## Calculated minimum direct gap and mean nearest-neighbour distance of crystals of four elements

The minimum direct gap and mean nearest-neighbour distance of 16 crystals of four elements in this table come from AM05 calculations in Quantum ESPRESSO 7.5.

| crystal | minimum direct gap (eV) | mean nearest-neighbour distance (Å) |
|---|---|---|
| GaInBP3 (P3m1) | 0.2 | 2.20 |
| Mg2Hg2SeS3 (P3m1) | 0.5 | 2.51 |
| Zn3HgSeS3 (P3m1) | 0.8 | 2.37 |
| BaCaLi2As2 (P-3m1) | 0.8 | 2.82 |
| LiYRhSb (F-43m) | 1.2 | 2.84 |
| Mg3HgSeS3 (P3m1) | 1.2 | 2.48 |
| InGaZnO4 (R3m) | 1.2 | 1.99 |
| SrCuSeF (P4/nmm) | 1.3 | 2.48 |
| Ba2TiPbO6 (Fm-3m) | 1.5 | 2.17 |
| KLaTi2O6 (Fm-3m) | 1.8 | 2.11 |
| Ba2HfTiO6 (Fm-3m) | 2.5 | 2.17 |
| Ba2TaBiO6 (Fm-3m) | 2.6 | 2.23 |
| LaAl2BiO6 (P4/mmm) | 3.2 | 2.04 |
| Ba2CdWO6 (Fm-3m) | 3.3 | 2.16 |
| LaYAl2O6 (P4/mmm) | 3.5 | 2.01 |
| Sc2HfGeO7 (Cm) | 4.6 | 1.88 |

Where the mean nearest-neighbour distance is larger, the minimum direct gap is usually smaller. An exception: Ba2TaBiO6 has a larger mean nearest-neighbour distance than InGaZnO4 (2.23 Å against 1.99 Å), while its minimum direct gap is larger (2.6 eV against 1.2 eV).

Of all crystals here, Sc2HfGeO7 has the largest minimum direct gap and GaInBP3 the smallest. Split by whether they contain oxygen, the crystals give mean minimum direct gap values of 2.7 eV (9 crystals) and 0.9 eV (the rest).